Computed substitution energy and change in volume per atom of phosphorus-doped crystals

The values of substitution energy and change in volume per atom in the table come from MACE-MPA-0 calculations in MACE on 15 phosphorus-doped crystals.

| crystal | crystal structure | defect | substitution energy (eV) | change in volume (%) |
|---|---|---|---|---|
| MoSiC2 | P-4m2 | P-doped, cell of 32 atoms | −0.2 | −2.03 |
| NiAsSe | P2_13 | P-doped, cell of 24 atoms | 0.1 | −1.28 |
| Si7Ge | P-43m | P-doped, cell of 32 atoms | −0.1 | −0.81 |
| Si11Sn | P3m1 | P-doped, cell of 48 atoms | 0.0 | −0.55 |
| Ni2SeS | P-6m2 | P-doped, cell of 36 atoms | −0.4 | −0.15 |
| Cd5S4O | I-4m2 | P-doped, cell of 30 atoms | 1.6 | 0.30 |
| Mg4Te2SeS | Pm | P-doped, cell of 32 atoms | 1.7 | 0.55 |
| LiScS2 | R-3m | P-doped, cell of 28 atoms | 2.3 | 0.62 |
| NaS | P6_3/mmc | P-doped, cell of 32 atoms | 1.3 | 1.28 |
| Ti4C3N | Pm-3m | P-doped, cell of 32 atoms | 2.5 | 2.48 |
| HfTiCN | P4mm | P-doped, cell of 32 atoms | 2.8 | 2.77 |
| TiTaC2 | R-3m | P-doped, cell of 28 atoms | 0.9 | 2.81 |
| Zr2N | P4_2/mnm | P-doped, cell of 24 atoms | 1.8 | 3.92 |
| SnO2 | P4_2/mnm | P-doped, cell of 24 atoms | 6.4 | 5.72 |
| Li3TaO4 | C2/c | P-doped, cell of 32 atoms | 7.3 | 8.76 |

Crystals with a higher substitution energy mostly have a larger change in volume per atom as well. One exception involves P-doped LiScS2 and P-doped TiTaC2. The substitution energy of P-doped LiScS2 is higher (2.3 eV against 0.9 eV), but its change in volume per atom is smaller (0.62 % against 2.81 %). At 7.3 eV, the substitution energy of P-doped Li3TaO4 exceeds that of every other crystal here, and at −0.4 eV, the substitution energy of P-doped Ni2SeS falls below all the rest. The study treats neutral defects only and takes the pure elements as the source and sink of exchanged atoms.